# Crystals that contain magnesium, with computed minimum direct gaps

The table below lists the minimum direct gaps of 13 crystals that contain magnesium, as calculated with PBEsol+D3 in SIESTA 5.4.2. Before the values were computed, the structures were relaxed with PBEsol. The column of mean atomic masses was derived from the formulas, not from the calculations.

| crystal | structure | mean atomic mass (u) | minimum direct gap (eV) |
|---|---|---|---|
| MgCdHgTe3 | P3m1 | 120 | 0.561 |
| Mg2HgTe2Se | Imm2 | 97 | 1.154 |
| MgZnTe2 | R3m | 86 | 1.527 |
| MgAg6Cl8 | Fm-3m | 64 | 1.217 |
| MgCd3S4 | P2_1/m | 61 | 0.667 |
| MgZnCd2S4 | Cm | 55 | 1.801 |
| MgZn4S5 | I-4 | 45 | 2.564 |
| MgZn5O6 | P31m | 37 | 1.277 |
| Mg3ZnS4 | R-3m | 33 | 2.150 |
| MgZnO2 | R-3m | 30 | 2.982 |
| Na2MgCl4 | Pbam | 30 | 5.089 |
| Mg3P2 | P-3m1 | 27 | 1.874 |
| Li6MgF8 | Fm-3m | 15 | 8.354 |

If the crystals are compared pairwise, the one with the higher mean atomic mass mostly has the smaller minimum direct gap. An exception to this is found in MgZnTe2 and MgCd3S4. The mean atomic mass of MgZnTe2 is higher (86 u against 61 u), yet its minimum direct gap is larger, at 1.527 eV compared with 0.667 eV. The same is observed for MgZnCd2S4 relative to MgZn5O6: with 55 u against 37 u, the mean atomic mass of MgZnCd2S4 is higher, and yet its minimum direct gap is larger, at 1.801 eV compared with 1.277 eV. The largest minimum direct gap in the table is found for Li6MgF8, at 8.354 eV, and the smallest minimum direct gap for MgCdHgTe3, at 0.561 eV.